A table of change in volume per atom, distance to the site's neighbours and density of states near the Fermi level for point defects in crystals that contain platinum

Calculated change in volume per atom, distance to the site's neighbours and density of states near the Fermi level are given for 16 point defects in crystals that contain platinum, using PBE+D3(BJ) as implemented in VASP 6.6.1.

```json
[
  {"crystal": "Pt2SnSe6", "crystal structure": "P-3m1", "defect": "P-doped, cell of 36 atoms", "change in volume (%)": -0.661, "mean distance to neighbours (Å)": 2.408, "DOS within 0.4 eV of the Fermi level (states/eV per atom)": 0.22},
  {"crystal": "Pt2Se3S", "crystal structure": "Pm", "defect": "12.5% In", "change in volume (%)": 3.450, "mean distance to neighbours (Å)": 2.671, "DOS within 0.4 eV of the Fermi level (states/eV per atom)": 0.24},
  {"crystal": "PtPBr", "crystal structure": "P3m1", "defect": "S-doped, cell of 27 atoms", "change in volume (%)": -4.411, "mean distance to neighbours (Å)": 2.424, "DOS within 0.4 eV of the Fermi level (states/eV per atom)": 0.24},
  {"crystal": "Zr2Pt3Se7S3", "crystal structure": "P3m1", "defect": "14.3% As", "change in volume (%)": -0.835, "mean distance to neighbours (Å)": 2.483, "DOS within 0.4 eV of the Fermi level (states/eV per atom)": 0.25},
  {"crystal": "PtSnSe4", "crystal structure": "P-3m1", "defect": "6.25% P", "change in volume (%)": -2.163, "mean distance to neighbours (Å)": 2.401, "DOS within 0.4 eV of the Fermi level (states/eV per atom)": 0.25},
  {"crystal": "PtSeS", "crystal structure": "P3m1", "defect": "20% Bi", "change in volume (%)": 2.489, "mean distance to neighbours (Å)": 2.758, "DOS within 0.4 eV of the Fermi level (states/eV per atom)": 0.27},
  {"crystal": "PtTeSe", "crystal structure": "P3m1", "defect": "16.7% P", "change in volume (%)": -1.668, "mean distance to neighbours (Å)": 2.451, "DOS within 0.4 eV of the Fermi level (states/eV per atom)": 0.30},
  {"crystal": "Pt3Te2Se4", "crystal structure": "P3m1", "defect": "Hf-doped, cell of 36 atoms", "change in volume (%)": 2.336, "mean distance to neighbours (Å)": 2.765, "DOS within 0.4 eV of the Fermi level (states/eV per atom)": 0.31},
  {"crystal": "Pt5Te2Se7S", "crystal structure": "Cm", "defect": "7.14% Cl", "change in volume (%)": 0.677, "mean distance to neighbours (Å)": 2.617, "DOS within 0.4 eV of the Fermi level (states/eV per atom)": 0.31},
  {"crystal": "Pt2TeSeS2", "crystal structure": "Pm", "defect": "I-doped, cell of 24 atoms", "change in volume (%)": 1.425, "mean distance to neighbours (Å)": 2.733, "DOS within 0.4 eV of the Fermi level (states/eV per atom)": 0.31},
  {"crystal": "Pt4Te3Se3S2", "crystal structure": "P3m1", "defect": "16.7% Cl", "change in volume (%)": 1.244, "mean distance to neighbours (Å)": 2.647, "DOS within 0.4 eV of the Fermi level (states/eV per atom)": 0.36},
  {"crystal": "PtTe2", "crystal structure": "CdI2 type", "defect": "5.56% Sb", "change in volume (%)": -0.578, "mean distance to neighbours (Å)": 2.700, "DOS within 0.4 eV of the Fermi level (states/eV per atom)": 0.36},
  {"crystal": "Pt3Te4", "crystal structure": "R-3m", "defect": "Br-doped, cell of 28 atoms", "change in volume (%)": -0.083, "mean distance to neighbours (Å)": 2.735, "DOS within 0.4 eV of the Fermi level (states/eV per atom)": 0.37},
  {"crystal": "ZrPtTeSe3", "crystal structure": "P3m1", "defect": "Bi-doped, cell of 24 atoms", "change in volume (%)": 0.180, "mean distance to neighbours (Å)": 2.750, "DOS within 0.4 eV of the Fermi level (states/eV per atom)": 0.38},
  {"crystal": "PtSnTe4", "crystal structure": "P2/m", "defect": "Bi-doped, cell of 24 atoms", "change in volume (%)": 1.119, "mean distance to neighbours (Å)": 3.068, "DOS within 0.4 eV of the Fermi level (states/eV per atom)": 0.42},
  {"crystal": "PtTe", "crystal structure": "R-3m", "defect": "Ga-doped, cell of 28 atoms", "change in volume (%)": 0.157, "mean distance to neighbours (Å)": 2.706, "DOS within 0.4 eV of the Fermi level (states/eV per atom)": 0.47}
]
```

Across the set, density of states near the Fermi level spans 0.22 states/eV per atom (P-doped Pt2SnSe6) to 0.47 states/eV per atom (Ga-doped PtTe). Where the density of states near the Fermi level is higher, the distance to the site's neighbours is usually larger too. Compared with PtSeS with 20% Bi, Pt4Te3Se3S2 with 16.7% Cl has a higher density of states near the Fermi level (0.36 states/eV per atom versus 0.27 states/eV per atom) and yet a smaller distance to the site's neighbours (2.647 Å versus 2.758 Å). Among the 10 crystals that contain tellurium, the mean density of states near the Fermi level is 0.36 states/eV per atom. For all others it is 0.24 states/eV per atom.